Point defects in crystals that contain germanium: distance to the site's neighbours and change in volume per atom

For 8 point defects in crystals that contain germanium I calculated distance to the site's neighbours and change in volume per atom with rev-vdW-DF2. The runs were done in Quantum ESPRESSO 7.5, and the results are in the table.

| crystal | crystal structure | defect | mean distance to neighbours (Å) | change in volume (%) |
|---|---|---|---|---|
| GeSb2Se4 | R3m | 25% I | 3.4359 | 5.98 |
| GeSe2 | CdI2 type | Sb-doped, cell of 27 atoms | 2.7168 | 2.10 |
| Ge2SeS | Pmn2_1 | 25% Cl | 2.8209 | 0.09 |
| Ge2Sb2Te5 | P-3m1 | Pb-doped, cell of 36 atoms | 3.1832 | −0.23 |
| ScGe2SbTe5 | P3m1 | Hg-doped, cell of 36 atoms | 3.1327 | −0.45 |
| GeBiSbTe4 | R3m | Ga-doped, cell of 28 atoms | 2.8585 | −0.50 |
| La2GeI2 | R-3m | 25% Te | 3.1385 | −1.25 |
| GeSnSb4Te8 | R-3m | 12.5% As | 2.8971 | −4.54 |

In this set, change in volume per atom does not follow distance to the site's neighbours in any clear way. The change in volume per atom of GeSb2Se4 with 25% I is the largest in the set (5.98 %), and that of GeSnSb4Te8 with 12.5% As is the smallest (−4.54 %). Mean change in volume per atom: 2.72 % for the 3 crystals that contain selenium, −1.39 % for the remaining ones.